Calculations with HSE06, performed in the unnamed plane-wave code, provide the substitution energy and distance to the site's neighbours of the 11 point defects in crystals that contain carbon tabulated below.

```
crystal,crystal structure,defect,substitution energy (eV),mean distance to neighbours (Å)
Hf8CN4,R-3m,"As-doped, cell of 26 atoms",3.9,2.47
CuCSN,R3m,"Sb-doped, cell of 32 atoms",2.1,2.09
Y2CN2O2,P6_3/mmc,"Si-doped, cell of 42 atoms",2.1,1.57
ZrHf2C2,R-3m,"Sc-doped, cell of 35 atoms",0.8,2.39
YC2,I4/mmm,"B-doped, cell of 24 atoms",0.4,1.39
Ga2Mo2C,P6_3/mmc,"Sn-doped, cell of 40 atoms",0.3,2.93
Mo2C,P-31m,"B-doped, cell of 27 atoms",0.1,2.12
Si4GeC2,R3m,"As-doped, cell of 42 atoms",0.0,2.31
Ti2GaC,P6_3/mmc,"Si-doped, cell of 32 atoms",-0.2,2.92
Cr23C6,Fm-3m,"Fe-doped, cell of 29 atoms",-0.3,2.44
TiC,rock salt,"S-doped, cell of 54 atoms",-0.4,2.30
```

No clear relation between distance to the site's neighbours and substitution energy can be seen in this table. With a distance to the site's neighbours of 2.09 Å, Sb-doped CuCSN is nearly matched by B-doped Mo2C (2.12 Å) in this respect, yet the substitution energy differs markedly, being 2.1 eV for Sb-doped CuCSN and 0.1 eV for B-doped Mo2C. The largest distance to the site's neighbours in the table belongs to Sn-doped Ga2Mo2C (2.93 Å), whereas the smallest distance to the site's neighbours is found for B-doped YC2 (1.39 Å).